Calculated electron affinity, band gap and ionisation energy of films that contain aluminium

The electron affinity, band gap and ionisation energy listed here for 10 films that contain aluminium are calculated values (LDA, CP2K). Geometries come from an earlier relaxation with PBEsol.

```
crystal,crystal structure,film,electron affinity (eV),band gap (eV),ionisation energy (eV)
Y2ScAlO6(11-20),R-3,8.2 Å,2.842,3.6,6.42
AlGaO3(0001),R-3,4.4 Å,3.482,2.8,6.31
GaAl3N4(010),Cm,4.7 Å,3.846,1.8,5.67
AlAs(10-10),wurtzite,17.4 Å,3.873,1.5,5.40
Al2PN(11-20),P3m1,6.9 Å,3.943,1.5,5.42
AlInP2(11-20),P3m1,18.0 Å,4.191,1.2,5.41
AlGaPN(11-20),P3m1,5.2 Å,4.452,1.1,5.56
Al2In2AsN3(010),Cm,7.0 Å,4.512,0.9,5.39
AlInSbAs(11-20),P3m1,6.5 Å,4.537,0.7,5.21
AlInO3(10-10),P6_3/mmc,8.5 Å,4.795,1.3,6.07
```

- On the whole, the band gap is smaller for crystals whose electron affinity is larger.
- An exception: AlInO3(10-10) has a larger electron affinity than AlGaPN(11-20) (4.795 eV against 4.452 eV), yet its band gap is larger (1.3 eV against 1.1 eV).
- Mean band gap: 2.6 eV for the 3 crystals that contain oxygen, 1.2 eV for the remaining ones.
- The band gap ranges from 0.7 eV for AlInSbAs(11-20) to 3.6 eV for Y2ScAlO6(11-20).